Calculations with SevenNet-l3i5 in SevenNet 0.13.0 supply the maximum zone-centre phonon frequency without LO shift and mean nearest-neighbour distance of 17 crystals of four elements, and the table collects the results.

| crystal | max. phonon at Γ, no LO shift (cm⁻¹) | mean nearest-neighbour distance (Å) |
|---|---|---|
| CaGeH2O4 (I-42d) | 1415.9 | 1.44 |
| Li2TaPO6 (P4/m) | 919.1 | 1.89 |
| Hf2SiGeO8 (Cmm2) | 823.8 | 1.89 |
| NaSc2NbO6 (P4mm) | 806.0 | 2.02 |
| SrTi2PbO6 (I-42m) | 780.1 | 2.12 |
| NbGaCd2O6 (P4/mmm) | 756.0 | 2.09 |
| CaSc2ZrO6 (I-42m) | 747.8 | 2.13 |
| YSc4AlN6 (C2) | 656.8 | 2.20 |
| Ta2Mo2CN (I-4m2) | 642.0 | 2.14 |
| CsLuSn2O6 (I-42m) | 637.9 | 2.21 |
| Co3NiSi3Ge (R3) | 393.0 | 2.35 |
| Ni3Pd2PtSi2 (Pm) | 359.4 | 2.35 |
| TiAlWMo (F-43m) | 314.9 | 2.73 |
| AlGaSbAs (R3m) | 293.3 | 2.53 |
| ZrHf2TiSe8 (P-42m) | 262.9 | 2.63 |
| MnCoNi3Pd3 (P-4m2) | 261.6 | 2.60 |
| MgZnAgGe (F-43m) | 187.7 | 2.88 |

If we order the crystals by mean nearest-neighbour distance, we see that those with a larger mean nearest-neighbour distance mostly have a lower maximum zone-centre phonon frequency without LO shift, though not in every case. A counterexample is provided by TiAlWMo, whose mean nearest-neighbour distance of 2.73 Å is larger than the 2.60 Å of MnCoNi3Pd3, while its maximum zone-centre phonon frequency without LO shift (314.9 cm⁻¹) is nevertheless higher than the 261.6 cm⁻¹ of MnCoNi3Pd3.